## On the Fermi velocity and density of states near the Fermi level of crystals that contain iron

Calculations with FLEUR at the PW91 level furnish the Fermi velocity and density of states near the Fermi level of the 10 crystals that contain iron collected in the following table. The calculations start from structures that had been relaxed with PBE. The mean atomic mass depends only on the formula and is therefore not a calculated quantity.

| crystal | structure | mean Fermi velocity (×10⁵ m/s) | mean atomic mass (u) | DOS within 0.2 eV of the Fermi level (states/eV per atom) |
|---|---|---|---|---|
| FeNi2Pt | P3m1 | 2.6 | 92.08 | 1.18 |
| FePt3 | Cu3Au type | 3.0 | 160.27 | 1.08 |
| FeS | NiAs type | 2.6 | 43.95 | 1.04 |
| FeCo2 | CdI2 type | 3.1 | 57.90 | 0.98 |
| FeNiPdPt | Pmmm | 3.0 | 104.01 | 0.85 |
| FePd3 | Cu3Au type | 2.8 | 93.78 | 0.84 |
| MnFeNi2 | P4/mmm | 3.4 | 57.04 | 0.76 |
| LiMnFeNi | Pmmm | 3.0 | 44.10 | 0.75 |
| Fe2Co | Fmmm | 3.9 | 56.87 | 0.68 |
| Fe2PdPt | I4/mmm | 4.2 | 103.30 | 0.67 |

The Fermi velocity and the density of states near the Fermi level broadly move in opposite directions: where the one is higher, the other is usually lower. The tendency does not hold for FePt3 and FePd3. Although the Fermi velocity of FePt3 is higher (3.0 ×10⁵ m/s as against 2.8 ×10⁵ m/s), its density of states near the Fermi level of 1.08 states/eV per atom is higher than the 0.84 states/eV per atom of FePd3.